This table holds calculated minimum direct gaps for 20 crystals of two elements. The method is PBEsol, and the program is FLEUR. The geometries come from an earlier relaxation with HSE06, not from the method used for the values. The column with the mean atomic mass needs no calculation. The formula fixes it.

```
crystal,structure,minimum direct gap (eV),mean atomic mass (u)
ZrO2,P4_2/nmc,4.113,41
SiGe,zinc blende,1.577,50
MgTe,P4_2/mnm,2.322,76
CaS,P6_3/mmc,2.937,36
SiSn,P6_3mc,0.310,73
MgF2,rutile,6.890,21
ZnS,zinc blende,1.940,49
CdS,P4_2/mnm,1.119,72
ZrS2,Fd-3m,0.409,52
SiO2,I4_1/amd,7.059,20
HfO2,P4_2/nmc,4.634,70
BN,zinc blende,8.838,12
Li2O,Pnma,5.721,10
ZnTe,P6_422,0.319,96
TiO2,Pnma,2.662,27
WO3,P4/nmm,0.584,58
Cu2O,Pn-3m,0.465,48
ZnO,rock salt,2.246,41
WO3,P6/mmm,1.399,58
BP,zinc blende,3.381,21
```

Crystals with a higher mean atomic mass mostly have a smaller minimum direct gap. Cu2O and MgTe are one counterexample. The mean atomic mass of MgTe (76 u) is higher than that of Cu2O (48 u), but the minimum direct gap of MgTe (2.322 eV) is larger than that of Cu2O (0.465 eV). The minimum direct gap ranges from 0.310 eV for SiSn up to 8.838 eV for BN.